Here we look at 10 gallium vacancies. Their maximum shift of a host atom, outward shift of the neighbours and defect formation energy were calculated with PBE+D3(BJ), using GPAW 26.7.0, and are collected in the table.

```
crystal      crystal structure                                                                                defect  max. shift of a host atom (Å)  mean outward shift of neighbours (Å)  defect formation energy (eV)
Ga2TeSe                   P3m1                                            Ga vacancy (site 1 of 8), cell of 47 atoms                          0.526                                 0.029                          2.71
GaS                   P6_3/mmc                  Ga vacancy, +1% biaxial strain in the (0001) plane, cell of 31 atoms                          0.894                                 0.025                          3.48
Ga4TeSeS2                 P3m1                                            Ga vacancy (site 2 of 4), cell of 31 atoms                          0.398                                 0.011                          2.78
GaP                zinc blende                                                          Ga vacancy, cell of 31 atoms                          0.186                                -0.186                          3.72
Ga5InTe6                    Cm                                            Ga vacancy (site 5 of 5), cell of 35 atoms                          0.752                                -0.285                          2.13
Ga3InTe2S2                P3m1                                            Ga vacancy (site 2 of 3), cell of 31 atoms                          0.935                                -0.327                          2.20
GaSe                       R3m  Ga vacancy (site 2 of 2), −1.5% biaxial strain in the (0001) plane, cell of 27 atoms                          1.277                                -0.370                          1.24
Ga4Te3Se                  P3m1                                            Ga vacancy (site 2 of 4), cell of 31 atoms                          1.212                                -0.543                          1.82
GaIn3Se3S                 P3m1                                                          Ga vacancy, cell of 31 atoms                          1.185                                -0.549                          2.19
Ga3In5Se5S3                 Cm                                            Ga vacancy (site 1 of 3), cell of 31 atoms                          1.216                                -0.577                          2.61
```

Of the crystals in the table, the Ga vacancy in GaP has the highest defect formation energy, 3.72 eV, and the Ga vacancy in GaSe the lowest, 1.24 eV. Crystals with a higher defect formation energy mostly have a smaller maximum shift of a host atom. Not every pair follows this. Although the Ga vacancy in Ga3In5Se5S3 has a higher defect formation energy than the Ga vacancy in Ga5InTe6 (2.61 eV against 2.13 eV), its maximum shift of a host atom is larger (1.216 Å against 0.752 Å). We see the same departure from the trend for the Ga vacancy in GaS and the Ga vacancy in Ga2TeSe. Although the Ga vacancy in GaS has a higher defect formation energy than the Ga vacancy in Ga2TeSe (3.48 eV versus 2.71 eV), its maximum shift of a host atom (0.894 Å) is larger than that of the Ga vacancy in Ga2TeSe (0.526 Å).